### Band gap and effective electron mass of crystals of three elements from calculation

This table holds calculated values, not measured ones: the band gap and effective electron mass of 6 crystals of three elements, obtained with PBE in GPAW 26.7.0. For the structures themselves I relied on a prior relaxation with rev-vdW-DF2. The mean atomic mass is not a result of the calculations. It follows from the formula.

| crystal | band gap (eV) | electron mass (mₑ) | mean atomic mass (u) |
|---|---|---|---|
| As2TeO2 (R3m) | 0.301 | 0.24 | 61.89 |
| Ge2As2Te5 (P-3m1) | 0.315 | 0.08 | 103.68 |
| Ge4Se3S (Cc) | 0.717 | 0.24 | 69.94 |
| LiAsO2 (P4mm) | 1.286 | 0.53 | 28.46 |
| Ge3SnCl8 (P-6m2) | 2.018 | 1.79 | 51.68 |
| CdGe2Cl6 (P-3m1) | 2.566 | 0.49 | 52.26 |

Of all the crystals here, CdGe2Cl6 has the largest band gap (2.566 eV), while As2TeO2 has the smallest (0.301 eV). On the whole, the effective electron mass is larger where the band gap is larger, though not in every case. The tendency does not hold for Ge2As2Te5 and As2TeO2. The band gap of Ge2As2Te5 is 0.315 eV and that of As2TeO2 is 0.301 eV, but the effective electron mass of Ge2As2Te5, 0.08 mₑ, is smaller than the 0.24 mₑ of As2TeO2.